The table lists the calculated ionisation energy, electron affinity and minimum direct gap of 6 films that contain gallium, obtained at the r2SCAN level with VASP 6.6.1. The structures used here had first been relaxed with PBEsol.

```
crystal	crystal structure	film	ionisation energy (eV)	electron affinity (eV)	minimum direct gap (eV)
Ga2AsN(11-20)	R3m	5.4 Å	5.1	4.520	0.9
LiGaS2(110)	Pna2_1	10.1 Å	5.5	3.197	2.3
GaAlN2(11-20)	–	8 Å, Ga at the surface	5.9	3.332	2.6
AlGaInN3(100)	C2/m	22.5 Å	6.7	6.425	0.3
GaInSbAs(11-20)	P3m1	4.3 Å	5.4	3.767	1.6
GaN(10-10)	wurtzite	8.3 Å	5.9	3.885	2.0
```

Where the electron affinity was larger, the minimum direct gap was usually smaller. One exception was GaAlN2(11-20) compared with LiGaS2(110). Its electron affinity was larger, at 3.332 eV versus 3.197 eV, but its minimum direct gap, at 2.6 eV, was larger than the 2.3 eV of LiGaS2(110). At one end of the range was GaAlN2(11-20), with a minimum direct gap of 2.6 eV. At the other was AlGaInN3(100), with 0.3 eV.